### Density of states near the Fermi level, density and mean nearest-neighbour distance of crystals of space group P-3m1

For 13 crystals of space group P-3m1, density of states near the Fermi level, density and mean nearest-neighbour distance were calculated with LDA using SIESTA and are tabulated below.

| crystal | DOS within 0.2 eV of the Fermi level (states/eV per atom) | density (g/cm³) | mean nearest-neighbour distance (Å) |
|---|---|---|---|
| Ni2RuSi6 | 0.26 | 5.317 | 2.33 |
| TaSn2S6 | 0.23 | 5.592 | 2.53 |
| SnSeS | 0.45 | 5.658 | 2.72 |
| BSbAs2 | 0.32 | 6.197 | 2.31 |
| TiSnTe4 | 0.53 | 6.667 | 2.85 |
| Zn2Ga2Te5 | 0.42 | 7.043 | 2.76 |
| TaSn2Se6 | 0.27 | 7.081 | 2.67 |
| TaSn2Te6 | 0.64 | 7.753 | 2.90 |
| TiAg | 0.85 | 8.010 | 2.78 |
| TiTaTe4 | 0.59 | 8.196 | 2.75 |
| PdWTe4 | 0.56 | 8.867 | 2.71 |
| NiRu2 | 1.37 | 11.698 | 2.57 |
| Ta2W | 0.90 | 18.345 | 2.76 |

The highest density belongs to Ta2W, at 18.345 g/cm³. The lowest density belongs to Ni2RuSi6, at 5.317 g/cm³. Crystals with a higher density of states near the Fermi level mostly have a higher density. Compared with TaSn2Se6, SnSeS has the higher density of states near the Fermi level (0.45 states/eV per atom against 0.27 states/eV per atom), yet its density of 5.658 g/cm³ is lower than the 7.081 g/cm³ of TaSn2Se6. In the series TaSn2S6 5.592 g/cm³, TaSn2Se6 7.081 g/cm³, TaSn2Te6 7.753 g/cm³, one element moves down its group and the density rises at each step. With LDA, volumes usually come out a little below measured ones and densities a little above.